**Computed density and bulk modulus in crystals of space group Amm2 that contain oxygen**

All density and bulk modulus values in the following table come from PET-OMat-S calculations in UPET. The table covers 9 crystals of space group Amm2 that contain oxygen.

| crystal | density (g/cm³) | bulk modulus (GPa) |
|---|---|---|
| CaZn2CdO4 | 4.664 | 93.7 |
| ZrFe2WO8 | 5.104 | 59.1 |
| MgZnCd2O4 | 5.414 | 104.6 |
| Zn2CdNiO4 | 5.433 | 103.1 |
| Ba2ZrTiO6 | 5.842 | 121.1 |
| HfCo2WO8 | 6.178 | 50.1 |
| IrMoO5 | 6.526 | 180.5 |
| TaWO5 | 7.423 | 199.8 |
| Hf3WO8 | 10.649 | 180.0 |

The highest bulk modulus in the table belongs to TaWO5 (199.8 GPa), the lowest to HfCo2WO8 (50.1 GPa). On the whole, bulk modulus rises with density in this table, though not in every case. Among the exceptions I count HfCo2WO8 and MgZnCd2O4. Here the crystal with the higher density, HfCo2WO8 (6.178 g/cm³ against 5.414 g/cm³), has the lower bulk modulus (50.1 GPa against 104.6 GPa).